Scope: 11 crystals of two elements. Quantities: volume per atom and density. Method: CHGNet 0.3.0, run in the chgnet package. Mean atomic mass is derived from the formula, not from the calculations.

```
crystal    structure  volume per atom (Å³)  density (g/cm³)  mean atomic mass (u)
TaMo            Cmmm                  17.0            13.50                138.45
FePb           P2_13                  19.6            11.14                131.52
Nb7Ni6          R-3m                  14.7             8.72                 77.12
ScGa       CsCl type                  18.8             5.07                 57.34
BAs      zinc blende                  14.2             5.00                 42.87
In2S3           Imm2                  28.4             3.82                 65.16
Al2Se3            Cc                  25.6             3.77                 58.18
AlAs     zinc blende                  23.6             3.59                 50.95
GeO2            Pccn                  16.5             3.50                 34.88
SrC2          I4/mmm                  19.3             3.21                 37.21
K2Br3           R-3c                  36.6             2.89                 63.58
```

Most crystals with a higher mean atomic mass also show a higher density. One exception is K2Br3 against BAs: K2Br3 has the higher mean atomic mass (63.58 u against 42.87 u), yet its density is lower (2.89 g/cm³ against 5.00 g/cm³). The heavier atoms of K2Br3 would raise its density. Its volume per atom of 36.6 Å³, against 14.2 Å³ for BAs, lowers it by more. Density being mean atomic mass divided by volume per atom, K2Br3 ends up the less dense crystal. Of all entries, TaMo has the highest density (13.50 g/cm³). The lowest belongs to K2Br3 (2.89 g/cm³).